Films with (010) faces that contain molybdenum: mean nearest-neighbour distance and surface energy

The table lists the mean nearest-neighbour distance and surface energy of 12 films with (010) faces that contain molybdenum, calculated with SevenNet-0 in SevenNet.

| crystal | crystal structure | film | mean nearest-neighbour distance (Å) | surface energy (J/m²) |
|---|---|---|---|---|
| W5Mo(010) | Cmmm | 6.8 Å | 2.702 | 3.9 |
| WMo(010) | Cmmm | 11.1 Å | 2.689 | 3.0 |
| TaNbW2Mo2(010) | Amm2 | 6.8 Å | 2.710 | 2.9 |
| WMo3(010) | Cmmm | 8.9 Å | 2.607 | 2.7 |
| Ta2WMo(010) | Immm | 4.6 Å | 2.659 | 2.7 |
| NbMo2(010) | Fmmm | 6.8 Å | 2.719 | 2.5 |
| TaWMo2(010) | Cmm2 | 4.6 Å | 2.592 | 2.5 |
| TiMo(010) | Cmmm | 9.3 Å | 2.674 | 2.3 |
| WMoSi4(010) | Cmmm | 15.8 Å | 2.580 | 1.2 |
| VMo2Si5Ge(010) | Cm | 4.5 Å | 2.491 | 1.1 |
| W2MoSi5Ge(010) | Cm | 9.1 Å | 2.543 | 1.1 |
| MoGeO4(010) | Cmmm | 10.1 Å | 1.913 | 0.7 |

The highest surface energy belongs to W5Mo(010), at 3.9 J/m², and the lowest surface energy to MoGeO4(010), at 0.7 J/m². As a tendency, the mean nearest-neighbour distance is larger where the surface energy is higher.

WMo(010) and NbMo2(010) go against it. Although the surface energy of WMo(010) (3.0 J/m²) is higher than that of NbMo2(010) (2.5 J/m²), its mean nearest-neighbour distance (2.689 Å) is smaller than the 2.719 Å of NbMo2(010). Another exception follows from WMo3(010) and TiMo(010). Although WMo3(010) has a higher surface energy (2.7 J/m², against 2.3 J/m² for TiMo(010)), its mean nearest-neighbour distance is smaller: 2.607 Å against 2.674 Å. The 3 crystals that contain germanium have a mean surface energy of 1.0 J/m², the others one of 2.6 J/m².